# Crystals of space group Fm-3m that contain bromine: calculated lattice parameter a, Poisson's ratio, elastic constant C12 and Young's modulus

Listed below are 8 crystals of space group Fm-3m that contain bromine with their lattice parameter a, Poisson's ratio, elastic constant C12 and Young's modulus, all calculated with PET-OMAD-S using UPET.

| crystal | a (Å) | Poisson's ratio | C12 (GPa) | Young's modulus (GPa) |
|---|---|---|---|---|
| K2SeBr6 | 10.3477 | 0.2917 | 11 | 17.77 |
| Cs2SeBr6 | 10.6719 | 0.1885 | 5 | 16.66 |
| K2InAgBr6 | 10.8217 | 0.3471 | 18 | 25.73 |
| Cs2AgAsBr6 | 10.8223 | 0.3333 | 18 | 26.91 |
| Rb2InAgBr6 | 10.8572 | 0.3305 | 17 | 27.78 |
| Cs2InAgBr6 | 10.9164 | 0.3311 | 18 | 27.17 |
| Cs2AgBiBr6 | 11.1870 | 0.3367 | 16 | 24.79 |
| Na6CdBr8 | 11.8483 | 0.2493 | 8 | 25.51 |

The values of Poisson's ratio span from 0.3471 for K2InAgBr6 down to 0.1885 for Cs2SeBr6. As a tendency, the elastic constant C12 increases with the Poisson's ratio. Cs2AgBiBr6 and Cs2InAgBr6 are one exception to this tendency: Cs2AgBiBr6 has the higher Poisson's ratio (0.3367 against 0.3311), yet its elastic constant C12 is lower (16 GPa against 18 GPa). Crystals that contain silver, 5 in number, have a mean Poisson's ratio of 0.3357, while the rest average 0.2432. These results do not establish that every crystal listed can be synthesised. Some of the crystals are known only from calculations.